**Results for crystals that contain indium: mean nearest-neighbour distance, density and bulk modulus**

The table lists the mean nearest-neighbour distance, density and bulk modulus of 12 crystals that contain indium, which we calculate with PBEsol in the unnamed plane-wave code.

| crystal | structure | mean nearest-neighbour distance (Å) | density (g/cm³) | bulk modulus (GPa) |
|---|---|---|---|---|
| InB2N3 | Cmc2_1 | 1.666 | 5.968 | 263.4 |
| Al3InO6 | R-3 | 1.895 | 4.789 | 182.0 |
| Sc3Al3In5BN12 | P31m | 1.925 | 5.220 | 160.5 |
| Ba2NbInO6 | P4/mmm | 2.174 | 6.747 | 148.0 |
| AlGa3InBP6 | P1 | 2.212 | 3.948 | 89.9 |
| GaInCu2Se4 | I-42m | 2.421 | 5.731 | 67.3 |
| ZnInCuSe3 | Cm | 2.427 | 5.662 | 63.2 |
| In5AsP4 | I-4 | 2.554 | 4.953 | 64.5 |
| LiIn2AgSe4 | I-4 | 2.557 | 5.165 | 41.2 |
| AlGaIn2Se6 | P-6m2 | 2.565 | 5.469 | 64.8 |
| Al3InSb3As | R3m | 2.587 | 4.596 | 54.4 |
| InBi | zinc blende | 2.910 | 7.083 | 35.8 |

Crystals with a higher bulk modulus mostly have a smaller mean nearest-neighbour distance. A comparison of AlGaIn2Se6 and ZnInCuSe3 runs against this tendency. AlGaIn2Se6 has the higher bulk modulus of the two (64.8 GPa against 63.2 GPa), while its mean nearest-neighbour distance (2.565 Å) is larger than that of ZnInCuSe3 (2.427 Å). InB2N3 gives the highest bulk modulus, 263.4 GPa. At the other end, InBi gives 35.8 GPa. Grouping the 3 crystals that contain boron gives a mean bulk modulus of 171.3 GPa. Outside this group the mean is 80.1 GPa.